Calculated maximum atomic spin moment, density and mean nearest-neighbour distance for crystals that contain manganese

PBE calculations in VASP supply the maximum atomic spin moment, density and mean nearest-neighbour distance for the 10 crystals that contain manganese of this table. Unlike the other columns, the mean atomic mass follows directly from the formula.

```
crystal             max. spin moment of an atom (μB)  density (g/cm³)  mean nearest-neighbour distance (Å)  mean atomic mass (u)
Mn3Ni (Cu3Au type)                             0.388             8.68                                2.473                    56
Mn6GaGe (P4/mmm)                               1.999             8.03                                2.517                    59
MnFeAs (P-62m)                                 3.057             7.88                                2.427                    62
Mn2ZnIn8Cu (P422)                              3.223             7.58                                2.811                    96
ZrMnF6 (Fm-3m)                                 4.590             3.01                                2.040                    33
MnWF6 (R-3)                                    4.517             4.44                                2.004                    44
MgMn2Al4Ni (Pmmm)                              2.547             4.44                                2.609                    38
Mn2ZnCdTe4 (Pm)                                4.302             5.11                                2.731                   100
MnFe4Pd3Pt2 (Pm)                               3.681            11.61                                2.668                    99
CaMn5Ir2 (Amm2)                                3.557             9.12                                2.657                    87
```

- As a rule, the mean atomic mass is higher where the mean nearest-neighbour distance is larger, with some exceptions.
- Compared with MnFeAs, MgMn2Al4Ni has the larger mean nearest-neighbour distance (2.609 Å against 2.427 Å) and still the lower mean atomic mass (38 u against 62 u).
- Mn2ZnIn8Cu has the largest mean nearest-neighbour distance in the table (2.811 Å). The smallest belongs to MnWF6 (2.004 Å).

Some of these crystals exist only on paper, and calculations of this kind do not show which of them can be made.